Volume per atom and density computed for crystals of space group P2/m

For 9 crystals of space group P2/m, the table gives the volume per atom and density as calculated in UPET at the PET-OMat-S level.

| crystal | volume per atom (Å³) | density (g/cm³) |
|---|---|---|
| NaCr2S4 | 20.045 | 3.0 |
| Al2InNi | 16.759 | 5.6 |
| Ti3W | 16.659 | 8.2 |
| Ti2SiGe | 15.439 | 5.3 |
| FeSeS | 15.203 | 6.1 |
| Hf2TiC3 | 11.814 | 10.3 |
| Zn2GaAgO4 | 11.810 | 6.5 |
| ZrHfNb2N4 | 11.449 | 9.3 |
| Hf2VN3 | 10.953 | 11.4 |

The volume per atom ranges from 10.953 Å³ for Hf2VN3 to 20.045 Å³ for NaCr2S4. Crystals with a higher density mostly have a smaller volume per atom. Ti3W and FeSeS run counter to this tendency. The density of Ti3W (8.2 g/cm³) exceeds that of FeSeS (6.1 g/cm³), whereas the volume per atom of Ti3W (16.659 Å³) is larger than that of FeSeS (15.203 Å³). The higher density of Ti3W compared with FeSeS comes from its heavier atoms. The mean atomic mass is 81.86 u for Ti3W and 55.63 u for FeSeS, and this outweighs the larger volume per atom of Ti3W. The mean volume per atom is 11.405 Å³ among the 3 crystals that contain hafnium and 15.986 Å³ among the rest.